# Table of linear thermal expansion coefficient at 300 K, estimated Vickers hardness and transverse speed of sound for crystals that contain nitrogen

This table gives linear thermal expansion coefficient at 300 K, estimated Vickers hardness and transverse speed of sound for 6 crystals that contain nitrogen. Calculations done in UPET 0.3.1 at the PET-OMAD-S level.

```json
[
  {"crystal": "Ga4As3N (P-43m)", "linear thermal expansion at 300 K (×10⁻⁶/K)": 5.2, "estimated Vickers hardness (GPa)": 6.88, "transverse speed of sound (km/s)": 2.87},
  {"crystal": "GaInN2 (P3m1)", "linear thermal expansion at 300 K (×10⁻⁶/K)": 4.3, "estimated Vickers hardness (GPa)": 10.12, "transverse speed of sound (km/s)": 3.19},
  {"crystal": "GaInN2 (Cm)", "linear thermal expansion at 300 K (×10⁻⁶/K)": 3.8, "estimated Vickers hardness (GPa)": 10.69, "transverse speed of sound (km/s)": 3.27},
  {"crystal": "AlGaIn2N4 (P-42m)", "linear thermal expansion at 300 K (×10⁻⁶/K)": 3.3, "estimated Vickers hardness (GPa)": 11.43, "transverse speed of sound (km/s)": 3.53},
  {"crystal": "AlBN2 (Cm)", "linear thermal expansion at 300 K (×10⁻⁶/K)": 3.6, "estimated Vickers hardness (GPa)": 24.89, "transverse speed of sound (km/s)": 6.99},
  {"crystal": "B4AsN3 (P-43m)", "linear thermal expansion at 300 K (×10⁻⁶/K)": 4.4, "estimated Vickers hardness (GPa)": 31.14, "transverse speed of sound (km/s)": 6.91}
]
```

Trend: higher estimated Vickers hardness, higher transverse speed of sound. It holds for most rows, not all. B4AsN3 is an exception with respect to AlBN2. Its estimated Vickers hardness is higher (31.14 GPa against 24.89 GPa), but its transverse speed of sound is lower (6.91 km/s against 6.99 km/s). Of these crystals, 3 contain indium. Their transverse speeds of sound average 3.33 km/s, against 5.59 km/s for the others.